### Point defects in crystals that contain arsenic: calculated change in volume per atom and distance to the site's neighbours

We calculate the change in volume per atom and distance to the site's neighbours of 10 point defects in crystals that contain arsenic with SevenNet-0, using SevenNet 0.13.0, and collect the results in the table below.

| crystal | crystal structure | defect | change in volume (%) | mean distance to neighbours (Å) |
|---|---|---|---|---|
| Nb2AsC | P6_3/mmc | 25% N | -0.2 | 2.2300 |
| BaTi2As2O | P4/mmm | Mn-doped, cell of 24 atoms | 0.3 | 2.2420 |
| GaAs | wurtzite | Fe-doped, cell of 36 atoms | -1.9 | 2.2952 |
| Al2AsP | R3m | Zn-doped, −1.2% biaxial strain in the (0001) plane, cell of 28 atoms | 0.1 | 2.4213 |
| Ga3As2P | I-4m2 | Ge-doped, cell of 30 atoms | 0.0 | 2.4516 |
| Al2B3As5 | C2 | 11.1% Ge | 3.7 | 2.4706 |
| In4As3P | Pmm2 | 8.33% S, +3.6% biaxial strain in the (001) plane | -0.1 | 2.7024 |
| In4AsP3 | R3m | Sb-doped, cell of 32 atoms | 1.5 | 2.7888 |
| Ge3As4 | I-43d | Ce-doped, cell of 28 atoms | 5.6 | 2.8600 |
| In3AsP2 | I4/mmm | 16.7% Pb | 3.3 | 2.8684 |

Of all entries, In3AsP2 with 16.7% Pb shows the largest distance to the site's neighbours (2.8684 Å) and Nb2AsC with 25% N the smallest (2.2300 Å). Sort the table by change in volume per atom, and the distance to the site's neighbours mostly increases along with it. Mn-doped BaTi2As2O does not fit this tendency: its change in volume per atom is larger than that of In4As3P with 8.33% S (0.3 % against -0.1 %), yet its distance to the site's neighbours is smaller, 2.2420 Å against 2.7024 Å. Another exception appears for Al2B3As5 with 11.1% Ge and Sb-doped In4AsP3. The change in volume per atom of Al2B3As5 with 11.1% Ge is larger than that of Sb-doped In4AsP3, at 3.7 % versus 1.5 %, but Al2B3As5 with 11.1% Ge has a smaller distance to the site's neighbours: 2.4706 Å compared with 2.7888 Å. The 3 crystals that contain indium have a mean distance to the site's neighbours of 2.7865 Å. The others average 2.4244 Å.